# Calculated surface energy, mean nearest-neighbour distance, ionisation energy and band gap for films with (110) faces that contain nitrogen

We ran PBE calculations in VASP 6.6.1 for 11 films with (110) faces that contain nitrogen. The table shows the resulting surface energy, mean nearest-neighbour distance, ionisation energy and band gap.

```
crystal         crystal structure    film  surface energy (J/m²)  mean nearest-neighbour distance (Å)  ionisation energy (eV)  band gap (eV)
Si2N2O(110)                Cmc2_1   4.7 Å                   1.76                                1.642                     6.8           3.30
LiPN2(110)                  I-42d   9.7 Å                   1.84                                1.719                     6.1           2.91
MgSiN2(110)                 I-42d   9.8 Å                   2.02                                1.806                     5.3           2.56
AlN(110)              zinc blende   9.3 Å                   2.23                                1.855                     5.7           2.57
Al2Ga2PN3(110)               Fmm2   4.8 Å                   1.65                                1.877                     4.7           1.01
Ca3BN3(110)                P4/mmm   5.1 Å                   0.58                                1.881                     2.9           0.90
MgHfN2(110)                 I-42d   6.9 Å                   1.75                                2.017                     3.8           1.12
LiZnN(110)           half-Heusler  10.4 Å                   1.00                                2.069                     3.7           0.54
ScAlN2(110)                P4/mmm   6.4 Å                   0.99                                2.077                     3.6           1.16
InN(110)              zinc blende  14.3 Å                   1.26                                2.156                     5.2           0.29
YN(110)                 rock salt   3.5 Å                   1.58                                2.160                     2.7           0.80
```

Crystals with a larger mean nearest-neighbour distance tend to have a smaller band gap. Not all crystals follow it. ScAlN2(110) has a larger mean nearest-neighbour distance than Ca3BN3(110), 2.077 Å versus 1.881 Å. Its band gap, however, is larger: 1.16 eV versus 0.90 eV. Si2N2O(110) has the largest band gap in the table, with 3.30 eV. InN(110) has the smallest band gap, with 0.29 eV.